Density of states near the Fermi level and outward shift of the neighbours of point defects in crystals that contain platinum

Below are 7 point defects in crystals that contain platinum. We calculated their density of states near the Fermi level and outward shift of the neighbours with PBE, using the unnamed code.

```
crystal,crystal structure,defect,DOS within 0.4 eV of the Fermi level (states/eV per atom),mean outward shift of neighbours (Å)
Ni3PtSi4,Pm,"Ni vacancy (site 2 of 3), cell of 31 atoms",0.30,-0.063
TiPt8,I4/mmm,"Pt vacancy (next to 10 Pt and 2 Ti), cell of 26 atoms",0.81,-0.061
Cu3AgPt,R3m,"Pt vacancy, cell of 34 atoms",0.37,-0.047
Pt3Ru5,Pmm2,"Ru vacancy (site 1 of 5), cell of 31 atoms",1.20,-0.014
Cd2PdPt,C2/m,"Cd-on-Pt antisite, cell of 36 atoms",0.43,0.025
Pt2Si3,P6_3/mmc,"Si-on-Pt antisite, cell of 30 atoms",0.30,0.047
Pt3Te4Se2,Cm,"Se vacancy (site 2 of 2), cell of 26 atoms",0.37,0.114
```

Plot density of states near the Fermi level against outward shift of the neighbours for these crystals. The points show no clear pattern. Of all crystals in the table, the Se vacancy in Pt3Te4Se2 has the largest outward shift of the neighbours (0.114 Å). The Ni vacancy in Ni3PtSi4 has the smallest outward shift of the neighbours (−0.063 Å).